Table of calculated volume per atom and Young's modulus for crystals of space group P312

The table below lists the volume per atom and Young's modulus of 11 crystals of space group P312, calculated with PBEsol in the unnamed plane-wave code.

<table>
<tr><th>crystal</th><th>volume per atom (Å³)</th><th>Young's modulus (GPa)</th></tr>
<tr><td>VMoN2</td><td>9.117</td><td>571.54</td></tr>
<tr><td>TiMoN2</td><td>9.596</td><td>548.94</td></tr>
<tr><td>HfMoN2</td><td>10.691</td><td>476.36</td></tr>
<tr><td>ZrMoN2</td><td>10.848</td><td>425.99</td></tr>
<tr><td>Ta6CN2</td><td>13.227</td><td>408.76</td></tr>
<tr><td>Ta6C2N</td><td>13.410</td><td>389.16</td></tr>
<tr><td>Al10WMo</td><td>15.146</td><td>242.42</td></tr>
<tr><td>BaBiAsO6</td><td>15.400</td><td>100.91</td></tr>
<tr><td>TiAl10W</td><td>15.534</td><td>174.46</td></tr>
<tr><td>NbAl10W</td><td>15.562</td><td>216.75</td></tr>
<tr><td>KLiMnCl6</td><td>25.611</td><td>18.23</td></tr>
</table>

The highest Young's modulus in the table belongs to VMoN2 (571.54 GPa), the lowest to KLiMnCl6 (18.23 GPa). In general, the volume per atom is smaller where the Young's modulus is higher, with some exceptions. One departure from the trend concerns NbAl10W and BaBiAsO6. With a Young's modulus of 216.75 GPa, NbAl10W lies above BaBiAsO6 at 100.91 GPa, but its volume per atom, 15.562 Å³, is larger than that of BaBiAsO6, 15.400 Å³. Along the series TiMoN2 548.94 GPa, ZrMoN2 425.99 GPa, HfMoN2 476.36 GPa, in which a single element is exchanged for the one below it in its group, the Young's modulus shows no steady trend. The 6 crystals that contain nitrogen have a mean Young's modulus of 470.12 GPa, compared with 150.55 GPa for the remaining ones.